For 13 crystals that contain lanthanum, we calculated the density and mean nearest-neighbour distance with MACE-MPA-0, using MACE. The results are collected in the following table. No calculation is involved in the mean atomic mass. It is fixed by the formula.

| crystal | structure | density (g/cm³) | mean atomic mass (u) | mean nearest-neighbour distance (Å) |
|---|---|---|---|---|
| LaPt2B2C | I4/mmm | 11.3 | 94 | 1.97 |
| La2Mn3Ir3Ge4 | P2/m | 10.2 | 109 | 2.64 |
| La2CdRh2 | P4/mbm | 8.4 | 119 | 2.92 |
| LaPb2PO6 | Fm-3m | 8.2 | 68 | 2.04 |
| LaBiO3 | P-3m1 | 8.1 | 79 | 2.41 |
| LaZrAlPbO6 | F-43m | 7.3 | 56 | 2.11 |
| La2CuSnO6 | R-3 | 7.0 | 56 | 2.14 |
| LiLa2NiSb4 | P-4m2 | 6.8 | 104 | 2.94 |
| La3GaN4 | Pm-3m | 6.6 | 68 | 2.58 |
| LaAlGa2O6 | R3 | 6.0 | 40 | 1.99 |
| La2Y2ScAl3O12 | P-4 | 5.7 | 39 | 2.01 |
| La8Se3S5O4 | P1 | 5.6 | 79 | 2.62 |
| LaGa3B4O12 | R32 | 4.7 | 29 | 1.52 |

In most cases, the crystal with the higher density also has the higher mean atomic mass. This does not hold for LaPb2PO6 and LiLa2NiSb4. The density of LaPb2PO6 is higher (8.2 g/cm³ against 6.8 g/cm³), but its mean atomic mass of 68 u is lower than the 104 u of LiLa2NiSb4.

Why is LiLa2NiSb4 the less dense one when its atoms are heavier? Because the volume per atom of LiLa2NiSb4 is 25.4 Å³, compared with 13.7 Å³ for LaPb2PO6, and this difference outweighs the difference in mass. A similar density does not guarantee a similar mean atomic mass. La2Y2ScAl3O12 and La8Se3S5O4 have 5.7 g/cm³ and 5.6 g/cm³, but 39 u and 79 u.